**Crystals of three elements: calculated effective hole mass, minimum direct gap and effective electron mass**

For 6 crystals of three elements I computed effective hole mass, minimum direct gap and effective electron mass at the vdW-DF level in SIESTA 5.4.2. The table gives the values. For the structures, I used those obtained earlier by relaxation with PBE+D3(BJ). The mean atomic mass is not a result of the calculations. It follows directly from the formula.

```
crystal	hole mass (mₑ)	minimum direct gap (eV)	mean atomic mass (u)	electron mass (mₑ)
Ga4Se3S (P3m1)	0.27	1.033	68.5	0.14
ZnSn5O6 (Cm)	0.77	1.417	62.9	0.33
CdB2I8 (P-3m1)	1.11	0.618	104.5	0.71
CaB2I8 (P-3m1)	1.16	1.430	97.9	0.38
Al4PN3 (P-6m2)	1.49	1.707	22.6	0.23
YAlO3 (R3m)	2.12	2.406	32.8	0.33
```

I find the largest minimum direct gap for YAlO3 (2.406 eV) and the smallest for CdB2I8 (0.618 eV). As a rule, the minimum direct gap is larger where the effective hole mass is larger, though not in every case. CdB2I8 and Ga4Se3S are an exception. CdB2I8 has the larger effective hole mass (1.11 mₑ against 0.27 mₑ). Yet its minimum direct gap is smaller, at 0.618 eV against 1.033 eV.